# Crystals of three elements: mean nearest-neighbour distance, density of states near the Fermi level and net spin moment per atom

This table collects calculated mean nearest-neighbour distance, density of states near the Fermi level and net spin moment per atom for 6 crystals of three elements. The calculations were carried out in GPAW with PBE.

| crystal | mean nearest-neighbour distance (Å) | DOS within 0.2 eV of the Fermi level (states/eV per atom) | net moment per atom (μB) |
|---|---|---|---|
| TiAl3Co4 (Im-3m) | 2.5007 | 0.52 | 0.10 |
| LaRu3Sn2 (P6/mmm) | 2.7902 | 1.12 | 0.16 |
| TiAgPt2 (P4/mmm) | 2.8026 | 1.06 | 0.18 |
| CoWGe (P-62m) | 2.4285 | 1.00 | 0.34 |
| TaMn2Al (Heusler) | 2.5987 | 0.78 | 0.50 |
| MnNi2Ge2 (Cmcm) | 2.3977 | 0.43 | 0.74 |

The data suggest that the density of states near the Fermi level tends to increase with the mean nearest-neighbour distance, even if not every crystal follows this. One exception concerns TiAl3Co4 and CoWGe. The mean nearest-neighbour distance is larger for TiAl3Co4 (2.5007 Å) than for CoWGe (2.4285 Å), while the density of states near the Fermi level of TiAl3Co4, at 0.52 states/eV per atom, is lower than that of CoWGe, at 1.00 states/eV per atom. Looking at the mean nearest-neighbour distance, the two ends of the range are TiAgPt2 at 2.8026 Å and MnNi2Ge2 at 2.3977 Å.